For 10 crystals of space group P-1 that contain oxygen, the table reports band gap, formation energy, lattice parameter b and mean nearest-neighbour distance. All entries come from r2SCAN+D3(BJ) calculations run in VASP.

```json
[
  {"crystal": "Te2H3C4NO", "band gap (eV)": 0.00, "formation energy (eV/atom)": -0.0041, "b (Å)": 6.81, "mean nearest-neighbour distance (Å)": 1.3677},
  {"crystal": "H2C6S2I2O", "band gap (eV)": 0.00, "formation energy (eV/atom)": 0.0183, "b (Å)": 7.49, "mean nearest-neighbour distance (Å)": 1.4271},
  {"crystal": "CuPbH12N2O6", "band gap (eV)": 1.45, "formation energy (eV/atom)": -0.8027, "b (Å)": 5.69, "mean nearest-neighbour distance (Å)": 1.0978},
  {"crystal": "CuSiH12N2O6", "band gap (eV)": 1.50, "formation energy (eV/atom)": -1.0644, "b (Å)": 5.24, "mean nearest-neighbour distance (Å)": 1.0762},
  {"crystal": "CuGeH12N2O6", "band gap (eV)": 1.57, "formation energy (eV/atom)": -0.9297, "b (Å)": 5.34, "mean nearest-neighbour distance (Å)": 1.0830},
  {"crystal": "In2Ge4O11", "band gap (eV)": 1.58, "formation energy (eV/atom)": -1.6830, "b (Å)": 5.70, "mean nearest-neighbour distance (Å)": 1.7836},
  {"crystal": "CuSnH12N2O6", "band gap (eV)": 1.64, "formation energy (eV/atom)": -0.9304, "b (Å)": 5.51, "mean nearest-neighbour distance (Å)": 1.0929},
  {"crystal": "As3H5O10", "band gap (eV)": 4.09, "formation energy (eV/atom)": -1.2073, "b (Å)": 5.65, "mean nearest-neighbour distance (Å)": 1.3057},
  {"crystal": "AsP2H5O10", "band gap (eV)": 5.05, "formation energy (eV/atom)": -1.6420, "b (Å)": 5.54, "mean nearest-neighbour distance (Å)": 1.2473},
  {"crystal": "P3H5O10", "band gap (eV)": 6.49, "formation energy (eV/atom)": -1.7764, "b (Å)": 5.51, "mean nearest-neighbour distance (Å)": 1.2388}
]
```

Values of formation energy range from -1.7764 eV/atom for P3H5O10 up to 0.0183 eV/atom for H2C6S2I2O. Crystals with a higher formation energy mostly have a smaller band gap, though there are exceptions. As3H5O10 and In2Ge4O11 run against this tendency: As3H5O10 has the higher formation energy of the two (-1.2073 eV/atom against -1.6830 eV/atom), yet its band gap is larger (4.09 eV against 1.58 eV). No monotonic trend in formation energy appears down the group: CuSiH12N2O6 -1.0644 eV/atom, CuGeH12N2O6 -0.9297 eV/atom, CuSnH12N2O6 -0.9304 eV/atom, CuPbH12N2O6 -0.8027 eV/atom.